# Crystals that contain tellurium and their computed band gaps

Calculations with PBE in GPAW with local orbitals supply the band gaps of 9 crystals that contain tellurium, and the table collects the results. It should be kept in mind that the geometries come from a prior relaxation with rev-vdW-DF2. The mean atomic mass requires no calculation of the crystal at all, since it follows from the formula. Calculations like these leave open whether every crystal listed here can be made. Some of them exist only on paper.

| crystal | structure | mean atomic mass (u) | band gap (eV) |
|---|---|---|---|
| InGe2BiTe5 | P3m1 | 123.0 | 0.000 |
| InGe2SbTe5 | P3m1 | 113.3 | 0.000 |
| ScInGe2Te5 | P3m1 | 104.8 | 0.000 |
| SnPbTeS | Pmn2_1 | 121.4 | 0.351 |
| Bi2TeSe2 | R-3m | 140.7 | 0.583 |
| WTeSe | P-6m2 | 130.1 | 0.624 |
| WTeSe | P6_3mc | 130.1 | 0.819 |
| WTeSe | Pnnm | 130.1 | 0.872 |
| WTeSe | Pnma | 130.1 | 0.944 |

- The 3 crystals that contain indium have a mean band gap of 0.000 eV, compared with 0.699 eV for the remaining ones.
- On the whole, the band gap and the mean atomic mass rise together: where the band gap is larger, the mean atomic mass is mostly higher too, with some exceptions.
- A counterexample is provided by WTeSe (Pnnm), whose band gap of 0.872 eV is larger than the 0.583 eV of Bi2TeSe2, while its mean atomic mass (130.1 u) is nevertheless lower than the 140.7 u of Bi2TeSe2.